## Table of density, mean nearest-neighbour distance and density of states near the Fermi level for crystals that contain silver

Calculations with PBE in CP2K supply the density, mean nearest-neighbour distance and density of states near the Fermi level of the 15 crystals that contain silver shown below.

```
crystal                    density (g/cm³)  mean nearest-neighbour distance (Å)  DOS within 0.2 eV of the Fermi level (states/eV per atom)
AgIr (Cmmm)                          15.57                               2.7328                                                      1.080
AgRe (CsCl type)                     15.41                               2.7405                                                      0.971
In3Ag2AuSn2 (Pm)                      8.36                               2.8447                                                      0.356
Ag2Pb (antifluorite)                  9.05                               2.9314                                                      0.416
AgIrWMo (Pmm2)                       15.44                               2.7704                                                      0.707
LaAgO3 (cubic perovskite)             7.05                               2.2255                                                      0.181
Ag3Sn4 (Amm2)                         7.90                               3.0234                                                      0.394
AgAsSe2 (R-3m)                        6.44                               2.7777                                                      0.104
NiAg (R-3m)                           9.55                               2.7228                                                      1.068
Ti2Al5Ag (P2)                         4.23                               2.7780                                                      0.661
Hf2Ag (I4/mmm)                       12.37                               3.0213                                                      0.412
SrAg2As2 (P4/nmm)                     6.61                               2.7968                                                      0.304
Al3Ag (I4/mmm)                        4.62                               2.8838                                                      0.322
AgPtSn2 (P-3m1)                       9.84                               2.8000                                                      0.416
Al4Ag3 (Amm2)                         5.90                               2.7279                                                      0.312
```

At the upper end of the range in density stands AgIr, with 15.57 g/cm³. At the lower end stands Ti2Al5Ag, with 4.23 g/cm³. The density generally increases with the density of states near the Fermi level. Where the density of states near the Fermi level is higher, the density is for the most part higher too.

The tendency does not hold for Ti2Al5Ag and In3Ag2AuSn2. With a density of states near the Fermi level of 0.661 states/eV per atom, Ti2Al5Ag lies above In3Ag2AuSn2 at 0.356 states/eV per atom, yet the density of Ti2Al5Ag is lower, with 4.23 g/cm³ against 8.36 g/cm³. An additional case of this kind is given by Al3Ag and LaAgO3, for which the higher density of states near the Fermi level belongs to Al3Ag (0.322 states/eV per atom, compared with 0.181 states/eV per atom for LaAgO3), whereas the density of Al3Ag is lower (4.62 g/cm³, compared with 7.05 g/cm³). Although the density of states near the Fermi level of AgIr (1.080 states/eV per atom) is close to that of NiAg (1.068 states/eV per atom), their densities differ markedly: 15.57 g/cm³ against 9.55 g/cm³. Averaged over the 3 crystals that contain aluminium, the density amounts to 4.92 g/cm³. For the others, the average is 10.30 g/cm³.